# The minimum optical phonon frequency and Debye temperature of crystals that contain indium

We report the calculated minimum optical phonon frequency and Debye temperature of 7 crystals that contain indium. All values come from LDA runs in SIESTA.

```
crystal            min. optical phonon at Γ (cm⁻¹)  elastic Debye temperature (K)
InCdBiTe (R3m)                                  25                            158
In3As2P (I-4m2)                                 51                            260
GaInBiAs (R3m)                                  36                            205
GaInN2 (P-4m2)                                 144                            458
InAuO2 (R-3m)                                   93                            249
GaInP2 (P-4m2)                                  79                            357
Li2InPb (Heusler)                               75                            210
```

With 144 cm⁻¹, GaInN2 shows the highest minimum optical phonon frequency. InCdBiTe shows the lowest, with 25 cm⁻¹. Crystals with a higher Debye temperature tend to have a higher minimum optical phonon frequency as well. Compared with InAuO2, In3As2P has a higher Debye temperature, 260 K against 249 K, and nevertheless a lower minimum optical phonon frequency, 51 cm⁻¹ against 93 cm⁻¹.